Surface energy, density of states near the Fermi level and work function of films with (0001) faces: calculated values

Calculations with PBE in GPAW gave the surface energy, density of states near the Fermi level and work function of 13 films with (0001) faces, which the table reports.

```
crystal       crystal structure    film  surface energy (J/m²)  DOS within 0.2 eV of the Fermi level (states/eV per atom)  work function (eV)
Cs(0001)                    hcp   4.4 Å                   0.06                                                        1.1                 2.2
Lu(0001)                    hcp  16.4 Å                   1.17                                                        2.2                 3.4
Tl(0001)                    hcp  11.1 Å                   0.28                                                        0.5                 3.4
Mg3Cd(0001)            P6_3/mmc  10.2 Å                   0.56                                                        0.5                 3.9
LiAg2(0001)               P-3m1  20.5 Å                   0.56                                                        0.3                 4.0
GaMoSi(0001)             P3_212  13.2 Å                   1.96                                                        0.7                 4.1
LiIn2(0001)           CdI2 type  21.7 Å                   0.56                                                        0.4                 4.2
Zn(0001)                    hcp   7.4 Å                   0.35                                                        0.2                 4.3
Ti(0001)                    hcp   9.3 Å                   1.97                                                        1.7                 4.4
GaRu3(0001)            P6_3/mmc   8.7 Å                   1.64                                                        1.4                 4.7
Cu(0001)               P6_3/mmc   4.2 Å                   1.26                                                        0.3                 4.7
Co(0001)               P6_3/mmc  10.1 Å                   2.12                                                        1.0                 5.0
Rh3W(0001)             P6_3/mmc   6.6 Å                   2.40                                                        1.4                 5.2
```

Across the table, the surface energy mostly increases with the work function. Compared with Lu(0001), Zn(0001) has a larger work function (4.3 eV against 3.4 eV) but a surface energy that is lower (0.35 J/m² against 1.17 J/m²). This pair runs against the tendency.

A further exception concerns Cu(0001) and GaMoSi(0001): Cu(0001) has the larger work function (4.7 eV against 4.1 eV), yet its surface energy is lower (1.26 J/m² against 1.96 J/m²). In the table, the work function of Rh3W(0001) (5.2 eV) is the largest, and that of Cs(0001) (2.2 eV) the smallest.